For 18 crystals of space group Cm, the band gap and effective electron mass were calculated with LDA, using GPAW 26.7.0, and are given below. The mean atomic mass in the table was not a result of the calculations but followed from the formula. Measured band gaps are usually larger than those calculated with LDA.

| crystal | band gap (eV) | electron mass (mₑ) | mean atomic mass (u) |
|---|---|---|---|
| B4PN3 | 0.968 | 0.43 | 14.53 |
| TiZnTeO6 | 1.579 | 0.49 | 37.43 |
| Mg2TiSn3O10 | 2.753 | 0.46 | 38.29 |
| Ge4SN4O | 2.683 | 0.29 | 39.46 |
| YSc3InN5 | 0.653 | 0.38 | 40.86 |
| Y2HfSiO7 | 4.623 | 0.48 | 45.13 |
| Zn3Al3As2PS3 | 1.427 | 0.18 | 46.17 |
| Mg6SbAs3 | 0.594 | 0.24 | 49.24 |
| LaYO3 | 3.230 | 1.09 | 55.16 |
| GaInS3 | 0.895 | 0.16 | 56.14 |
| Mg4TeSe3 | 1.927 | 0.19 | 57.72 |
| BaZr2PbO6 | 3.468 | 0.60 | 62.30 |
| Ta2O5 | 3.071 | 2.47 | 63.13 |
| Ti2SnPb3O9 | 2.143 | 1.15 | 65.34 |
| AlGaInAs3 | 0.564 | 0.04 | 72.72 |
| Ga4TeSe2S | 0.619 | 0.12 | 74.56 |
| Zn6Te3SeS2 | 0.936 | 0.12 | 76.51 |
| Zn4TeSe3 | 0.806 | 0.09 | 78.25 |

- Crystals with a larger band gap mostly had a larger effective electron mass as well.
- The tendency did not hold for Zn6Te3SeS2 and Mg6SbAs3. Zn6Te3SeS2 had a band gap of 0.936 eV and an effective electron mass of 0.12 mₑ, while Mg6SbAs3 had 0.594 eV and 0.24 mₑ, so the larger band gap came with the smaller effective electron mass.
- No crystal in the table had an effective electron mass above that of Ta2O5, which was 2.47 mₑ, or below that of AlGaInAs3, which was 0.04 mₑ.
- Averaged over the 8 crystals that contain oxygen, the effective electron mass was 0.88 mₑ. For the rest it was 0.20 mₑ.